# Minimum direct gap, effective hole mass and effective electron mass of crystals that contain phosphorus

For 12 crystals that contain phosphorus I have computed the minimum direct gap, effective hole mass and effective electron mass with AM05, using VASP. The results are collected in the table below. The atomic positions and cell shapes are those obtained by an earlier relaxation with r2SCAN. The column of mean atomic masses stands apart from the others: its values follow from the composition alone.

```
crystal      structure  minimum direct gap (eV)  hole mass (mₑ)  electron mass (mₑ)  mean atomic mass (u)
Y2CdP2Br2          R3m                    0.477            1.68               0.208                 73.14
Y2MgP2Br2          R3m                    1.280            1.66               0.387                 60.55
Au3PS3             R3c                    1.842            1.16               0.440                102.58
Cu3PS3             R3c                    1.630            0.62               0.475                 45.40
Ag3PS3             R3c                    1.698            0.59               0.449                 64.39
Al3CuP2Se2       P-4m2                    0.970            0.55               0.405                 45.55
HgP4            P2_1/c                    0.692            0.31               0.338                 64.90
AlInBP3             Cm                    0.717            0.27               0.341                 40.92
Al3In2As3P2        R3m                    0.869            0.22               0.089                 59.73
GaInP2            P3m1                    0.636            0.19               0.089                 61.62
AlIn5P6             Cm                    0.919            0.17               0.079                 65.58
AlGa2As2P         P3m1                    1.059            0.15               0.071                 57.87
```

I find that effective electron mass and effective hole mass tend to rise together: where the effective electron mass is larger, the effective hole mass is usually larger as well. I note an exception in Ag3PS3 and Y2CdP2Br2. Although Ag3PS3 has a larger effective electron mass (0.449 mₑ) than Y2CdP2Br2 (0.208 mₑ), its effective hole mass of 0.59 mₑ is smaller than the 1.68 mₑ found for Y2CdP2Br2. If I take only the 4 crystals that contain indium, the mean effective hole mass comes to 0.21 mₑ. The remaining crystals give a mean of 0.84 mₑ. Stepping down the group in Cu3PS3 0.62 mₑ, Ag3PS3 0.59 mₑ, Au3PS3 1.16 mₑ does not change the effective hole mass in a uniform direction.